### Crystals of two elements compared by density and volume per atom

This table gives calculated density and volume per atom of 12 crystals of two elements. The calculations were done with PBE in the unnamed code. The mean atomic masses were not computed but derived from the formulas.

| crystal | density (g/cm³) | mean atomic mass (u) | volume per atom (Å³) |
|---|---|---|---|
| Cs2Si3 (P-3m1) | 3.4 | 70.0 | 33.7 |
| Si2Sb (Cccm) | 3.2 | 59.3 | 31.1 |
| AgCl (I-4m2) | 4.3 | 71.7 | 27.8 |
| Sr2O (P6/mmm) | 3.8 | 63.7 | 27.6 |
| Ge3Se4 (Pm-3m) | 5.0 | 76.3 | 25.2 |
| Tl3H2 (R-3m) | 8.8 | 123.0 | 23.2 |
| IrSe (rock salt) | 12.9 | 135.6 | 17.5 |
| NaF (zinc blende) | 2.0 | 21.0 | 17.1 |
| V2Cd (P6_3/mmc) | 7.1 | 71.4 | 16.7 |
| HfC (Pnma) | 12.6 | 95.3 | 12.6 |
| AlH7 (P4mm) | 0.6 | 4.3 | 12.2 |
| GaH6 (Im-3m) | 3.3 | 10.8 | 5.4 |

At 33.7 Å³, the volume per atom of Cs2Si3 is the largest in the table. At 5.4 Å³, that of GaH6 is the smallest. The table shows no clear relation between volume per atom and mean atomic mass. Averaged over the 3 crystals that contain hydrogen, the volume per atom is 13.6 Å³. For the remaining crystals it is 23.3 Å³.

PBE usually gives volumes slightly larger than measured, and so densities slightly too low.